**Elastic constant C44 and Debye temperature of crystals that contain caesium: calculated values**

This table contains 7 crystals that contain caesium. Their elastic constant C44 and Debye temperature were computed in SevenNet with SevenNet-0+D3(BJ). The mean atomic mass in the table is not a result of the calculations but follows from the formula.

```
crystal,structure,C44 (GPa),mean atomic mass (u),elastic Debye temperature (K)
CsCdCO3F,P-6m2,14,46,245.53
Cs2CdTe2O6,R-3m,11,66,212.04
Cs2CdS2O6,R-3m,6,49,171.90
CsRbS,P4/nmm,4,83,121.82
CsSnI3,cubic perovskite,4,126,118.52
CsSrI3,cubic perovskite,2,120,99.83
CsPbI3,cubic perovskite,2,144,96.52
```

A tendency is seen for the elastic constant C44 to rise with the Debye temperature: a higher Debye temperature mostly goes with a higher elastic constant C44.